Minimum optical phonon frequency, Young's modulus, density and elastic constant C11 for a set of crystals that contain sodium

This table gives the minimum optical phonon frequency, Young's modulus, density and elastic constant C11 for 11 crystals that contain sodium. The values come from calculations with PET-MAD-S 1.6, done in UPET 0.3.1.

| crystal | structure | min. optical phonon at Γ (cm⁻¹) | Young's modulus (GPa) | density (g/cm³) | C11 (GPa) |
|---|---|---|---|---|---|
| NaPd2 | P6_3/mmc | 32.07 | 93.7 | 7.4 | 143 |
| NaHfCuN2 | P-4m2 | 76.72 | 74.3 | 6.3 | 163 |
| NaTlF4 | R-3m | 103.81 | 64.8 | 6.3 | 111 |
| NaHgP | P6_3mc | 20.92 | 35.9 | 5.5 | 93 |
| NaAgF2 | R-3m | 82.33 | 30.0 | 5.3 | 74 |
| BaNaF3 | cubic perovskite | 32.80 | 98.0 | 4.9 | 158 |
| NaAsNF | R3m | 110.02 | 78.8 | 4.2 | 129 |
| NaCdSi | P4/nmm | 76.24 | 35.8 | 3.9 | 40 |
| NaMoC3 | cubic perovskite | 134.01 | 131.0 | 3.8 | 402 |
| NaAlTe2 | I-42d | 38.64 | 21.5 | 3.8 | 49 |
| Na6BiP | P-6m2 | 53.53 | 26.4 | 2.9 | 40 |

The Young's modulus and the elastic constant C11 tend to rise together. Where the Young's modulus is higher, the elastic constant C11 is mostly higher too. NaPd2 does not fit the pattern when set beside NaHfCuN2. Its Young's modulus is higher (93.7 GPa against 74.3 GPa). Its elastic constant C11 is lower (143 GPa against 163 GPa).